# Tabulated elastic constant C44 and bulk modulus of crystals of three elements

Listed below are 20 crystals of three elements together with their elastic constant C44 and bulk modulus, as calculated with PET-MAD-S 1.6 using UPET.

| crystal | C44 (GPa) | bulk modulus (GPa) |
|---|---|---|
| In5As4P (I-4m2) | 34.12 | 57.1 |
| AgIr2W (P4/mmm) | 114.16 | 194.2 |
| LiCuH2 (P4/mmm) | 66.35 | 80.7 |
| Ta3VC2 (P3m1) | 82.06 | 231.2 |
| Lu2ScGa9 (P-3m1) | 53.08 | 73.1 |
| Hf2TaC3 (P-3m1) | 193.70 | 233.8 |
| MgHg4Se5 (I-4m2) | 20.42 | 46.2 |
| LiY6Al (P-6m2) | 10.25 | 38.6 |
| MgSnO3 (cubic perovskite) | 62.28 | 177.6 |
| Zr3Nb2C5 (I4/mmm) | 140.39 | 233.2 |
| Ga3SbAs2 (I-4m2) | 47.76 | 58.2 |
| Zn4Te3Se (R3m) | 22.63 | 49.6 |
| BeGeAs2 (R3m) | 44.00 | 67.4 |
| HgPbTe2 (P4/mmm) | 11.76 | 41.6 |
| ZnSiO3 (R3c) | 127.79 | 249.9 |
| SrAgSi3 (I4mm) | 46.58 | 72.6 |
| Li6MgCl8 (Fm-3m) | 22.60 | 30.6 |
| Sc3CdC (Pm-3m) | 72.25 | 91.9 |
| HfNb2C (P6_3/mmc) | 32.97 | 158.4 |
| Al4PN3 (P3m1) | 78.10 | 153.1 |

The table shows a tendency for the bulk modulus to be higher in crystals whose elastic constant C44 is higher. One counterexample is Lu2ScGa9, whose elastic constant C44 of 53.08 GPa is higher than that of HfNb2C (32.97 GPa). Its bulk modulus of 73.1 GPa is nevertheless lower than the 158.4 GPa found for HfNb2C. Among these crystals, Hf2TaC3 has the highest elastic constant C44, at 193.70 GPa, and LiY6Al the lowest, at 10.25 GPa.